# Computed elastic constant C11, volume per atom and Poisson's ratio of crystals with the Heusler structure

The table lists 7 crystals with the Heusler structure together with their elastic constant C11, volume per atom and Poisson's ratio. All values were calculated with PET-OMat-S in UPET 0.3.1.

```
crystal  C11 (GPa)  volume per atom (Å³)  Poisson's ratio
MnRh2Si     206.51                  13.3           0.4370
Mn2FeSn     142.83                  14.6           0.3990
MnPd2Sn     124.52                  16.6           0.4096
Ac2ZnGe      67.90                  29.5           0.2934
Ac2ZnSn      55.02                  32.3           0.3264
Ac2ZnPb      46.56                  33.5           0.3485
KNa2Sb       28.03                  29.8           0.2429
```

Of all the crystals here, MnRh2Si has the highest Poisson's ratio, with 0.4370. The lowest Poisson's ratio is found for KNa2Sb, with 0.2429. Sorting the rows by Poisson's ratio reveals a pattern. Crystals whose Poisson's ratio is higher tend to have an elastic constant C11 that is higher, though not in every case.

The tendency does not hold everywhere. Take Ac2ZnPb and Ac2ZnGe. The Poisson's ratio of Ac2ZnPb is 0.3485 and that of Ac2ZnGe is 0.2934, so Ac2ZnPb has the higher Poisson's ratio. Even so, the elastic constant C11 of Ac2ZnPb is lower than that of Ac2ZnGe, 46.56 GPa compared with 67.90 GPa. Consider the series Ac2ZnGe 0.2934, Ac2ZnSn 0.3264, Ac2ZnPb 0.3485. Only one element changes, moving down a group, and the Poisson's ratio increases every time.